**Calculated elastic constant C44 and elastic constant C11 for crystals of two elements**

We report the elastic constant C44 and elastic constant C11 of 15 crystals of two elements. Each value was calculated with LDA, as implemented in SIESTA 5.4.2.

| crystal | C44 (GPa) | C11 (GPa) |
|---|---|---|
| GeSn (rock salt) | 9 | 152.7 |
| PtPb2 (fluorite) | 10 | 131.2 |
| PtSn2 (fluorite) | 18 | 150.8 |
| InAs (wurtzite) | 23 | 99.8 |
| In2Au (antifluorite) | 26 | 112.7 |
| Mg2Pb (antifluorite) | 29 | 72.4 |
| LiMg (CsCl type) | 35 | 40.8 |
| TiO2 (I4_1/amd) | 35 | 389.8 |
| PtTe2 (CdI2 type) | 42 | 156.8 |
| MgSe (rock salt) | 44 | 137.7 |
| ZrRu (CsCl type) | 72 | 377.9 |
| AlRh (CsCl type) | 126 | 328.7 |
| RuSi (P2_13) | 148 | 343.6 |
| NbN (NiAs type) | 223 | 643.9 |
| AlN (rock salt) | 334 | 489.2 |

The elastic constant C11 is highest for NbN (643.9 GPa) and lowest for LiMg (40.8 GPa). The elastic constant C11 mostly increases together with the elastic constant C44. LiMg departs from this trend. Its elastic constant C44 is higher than that of GeSn (35 GPa against 9 GPa), yet its elastic constant C11 is lower (40.8 GPa against 152.7 GPa). The 3 crystals that contain magnesium have a mean elastic constant C11 of 83.6 GPa, compared with 281.4 GPa for the others.